### Shear modulus, density and Debye temperature of crystals that contain selenium

The table below lists the shear modulus, density and Debye temperature of 11 crystals that contain selenium, which we calculate with CHGNet 0.3.0 in the chgnet package.

| crystal | structure | shear modulus (GPa) | density (g/cm³) | elastic Debye temperature (K) |
|---|---|---|---|---|
| Mn2SeSO8 | Amm2 | 18.83 | 3.635 | 320 |
| Zn2SeS | P-4m2 | 19.59 | 4.606 | 245 |
| MgSe | rock salt | 11.07 | 4.128 | 201 |
| Mg2SeS | P-4m2 | 6.53 | 2.639 | 182 |
| CdSe | zinc blende | 13.63 | 5.319 | 173 |
| Rb2Se | antifluorite | 7.30 | 3.118 | 144 |
| Mg2Cd3Se5 | I-4m2 | 7.19 | 4.471 | 140 |
| ZnCd3Se4 | P-43m | 5.08 | 5.292 | 109 |
| SnSe | rock salt | 2.74 | 5.896 | 76 |
| Pb4TeSe3 | Pm-3m | 3.31 | 7.922 | 70 |
| Pb3Te2Se | P-3m1 | 3.06 | 7.857 | 66 |

For density, the values run between 2.639 g/cm³ for Mg2SeS and 7.922 g/cm³ for Pb4TeSe3. As a rule, where the Debye temperature is higher, the density is lower. One departure is seen for Zn2SeS, whose Debye temperature of 245 K is higher than the 144 K of Rb2Se, while its density of 4.606 g/cm³ is higher than the 3.118 g/cm³ of Rb2Se. The 3 crystals that contain sulfur have a mean density of 3.627 g/cm³, the others one of 5.500 g/cm³.